Unnamed-code calculations at the r2SCAN level gave the lattice parameter a, electron mean free path at 300 K, phonon-limited resistivity at 300 K and electron–phonon coupling constant of 8 crystals with the cubic Laves structure shown in the table.

\begin{tabular}{lrrrr}
\hline
crystal & a (Å) & electron mean free path at 300 K (nm) & resistivity from phonons at 300 K (μΩ cm) & electron–phonon coupling λ \\
\hline
LaMg2 & 8.7939 & 3.81 & 53.4 & 0.542 \\
TaNb2 & 7.6288 & 4.94 & 30.0 & 0.419 \\
V2W & 6.9618 & 9.38 & 15.8 & 0.316 \\
ZrMo2 & 7.5915 & 9.82 & 13.1 & 0.293 \\
YRh2 & 7.4981 & 6.71 & 25.0 & 0.287 \\
TaZn2 & 7.0393 & 8.13 & 18.9 & 0.269 \\
Cu2Pt & 6.7124 & 21.18 & 4.9 & 0.208 \\
YNi2 & 7.1214 & 10.20 & 23.8 & 0.157 \\
\hline
\end{tabular}

Crystals with a higher phonon-limited resistivity at 300 K mostly also have a larger lattice parameter a. TaZn2 has a higher phonon-limited resistivity at 300 K than ZrMo2 (18.9 μΩ cm against 13.1 μΩ cm), but its lattice parameter a is smaller (7.0393 Å against 7.5915 Å). Of all crystals in the table, LaMg2 has the largest lattice parameter a, at 8.7939 Å. Cu2Pt has the smallest, at 6.7124 Å.